**Calculated lattice parameter b and lattice parameter a of crystals of space group F222 that contain germanium**

Listed below are 12 crystals of space group F222 that contain germanium with their lattice parameter b and lattice parameter a, as obtained from r2SCAN calculations in VASP.

```
crystal     b (Å)  a (Å)
TiVSi2Ge2    8.30   4.79
TiVGe4       8.52   4.93
NbMoSi2Ge2   8.63   4.79
ZrSiGe       8.83   5.18
TiTaGe4      8.68   5.03
VMoSi2Ge2    8.44   4.67
VSiGe        8.23   4.64
TaNbGe4      8.83   4.98
TiMoSi2Ge2   8.51   4.79
TiNbSi2Ge2   8.51   4.91
TiTaSi2Ge2   8.51   4.90
TiSiGe       8.43   4.91
```

- Crystals with a larger lattice parameter b tend to have a larger lattice parameter a as well.
- One deviation is found for NbMoSi2Ge2 and TiSiGe. The lattice parameter b is 8.63 Å for NbMoSi2Ge2 and 8.43 Å for TiSiGe, while the lattice parameter a is 4.79 Å and 4.91 Å, so the lattice parameter a of NbMoSi2Ge2 is smaller despite its larger lattice parameter b.
- Another exception is given by VMoSi2Ge2 and TiVSi2Ge2. Although the lattice parameter b of VMoSi2Ge2 is larger than that of TiVSi2Ge2 (8.44 Å against 8.30 Å), the lattice parameter a of VMoSi2Ge2 is smaller (4.67 Å against 4.79 Å).
- The average lattice parameter a differs between the 4 crystals that contain vanadium (4.76 Å) and the rest of the table (4.94 Å).
- No monotonic trend of the lattice parameter a is found along the series TiVSi2Ge2 4.79 Å, TiNbSi2Ge2 4.91 Å, TiTaSi2Ge2 4.90 Å, although only a single element is replaced by the next one down its group.